# Results for crystals that contain copper: formation energy, maximum zone-centre phonon frequency without LO shift and shear modulus

For 11 crystals that contain copper, the formation energy, maximum zone-centre phonon frequency without LO shift and shear modulus come from calculations with PET-OMat-S in UPET. The table collects them.

| crystal | structure | formation energy (eV/atom) | max. phonon at Γ, no LO shift (cm⁻¹) | shear modulus (GPa) |
|---|---|---|---|---|
| Ni3Cu2AgGe2 | Pmm2 | −0.0317 | 255 | 28.5 |
| Al2Cu2Pt | R3m | −0.2627 | 321 | 44.7 |
| CoCuSn2 | Pmn2_1 | 0.0236 | 217 | 31.1 |
| Cu2Ag | cubic Laves | 0.0560 | 317 | 39.3 |
| CoCuAgSn | Pmmm | 0.1418 | 200 | 34.7 |
| NiCu2 | fluorite | 0.4437 | 264 | 20.6 |
| AlGaCu2Te4 | I-4 | −0.3142 | 292 | 22.7 |
| Mn2FeCuSb2 | R3m | 0.0503 | 231 | 40.0 |
| Al3Ni2Cu3 | C2/m | −0.2910 | 373 | 50.8 |
| NbCu3Te2S2 | Cmm2 | −0.2982 | 375 | 17.4 |
| CuAuPd4Sn2 | Pmmm | −0.3658 | 184 | 36.1 |

The maximum zone-centre phonon frequency without LO shift does not follow the shear modulus in any clear way here. With almost equal shear moduli (39.3 GPa and 40.0 GPa), Cu2Ag and Mn2FeCuSb2 still differ clearly in maximum zone-centre phonon frequency without LO shift: 317 cm⁻¹ against 231 cm⁻¹. The highest shear modulus belongs to Al3Ni2Cu3, at 50.8 GPa. The lowest belongs to NbCu3Te2S2, at 17.4 GPa.